The following table gives the calculated minimum direct gap, electron affinity and ionisation energy for each of 6 films with (10-10) faces. All values were obtained with PW91 in VASP 6.6.1. All structures entered the calculations in the form obtained from an earlier relaxation with PBE.

| crystal | crystal structure | film | minimum direct gap (eV) | electron affinity (eV) | ionisation energy (eV) |
|---|---|---|---|---|---|
| PbS(10-10) | P6_3mc | 3.6 Å | 0.83 | 3.454 | 4.28 |
| Pb4SeS3(10-10) | R-3m | 6.2 Å | 0.34 | 4.354 | 4.65 |
| SiGe3(10-10) | P6_3mc | 3.5 Å, H-capped | 1.64 | 3.341 | 4.97 |
| SiC(10-10) | P6_3mc | 10.7 Å, H-capped | 2.59 | 2.456 | 5.05 |
| GaIn5P6(10-10) | P31m | 18.7 Å | 0.96 | 4.203 | 5.16 |
| AlN(10-10) | wurtzite | 8.1 Å | 2.57 | 3.188 | 5.68 |

The electron affinity ranges from 2.456 eV for SiC(10-10) to 4.354 eV for Pb4SeS3(10-10). On the whole, crystals with a larger electron affinity have a smaller minimum direct gap. Consider, as a counterexample, GaIn5P6(10-10) and PbS(10-10). The electron affinity is 4.203 eV for GaIn5P6(10-10) and 3.454 eV for PbS(10-10), whereas the minimum direct gap is 0.96 eV and 0.83 eV, so the minimum direct gap of GaIn5P6(10-10) is larger despite its larger electron affinity.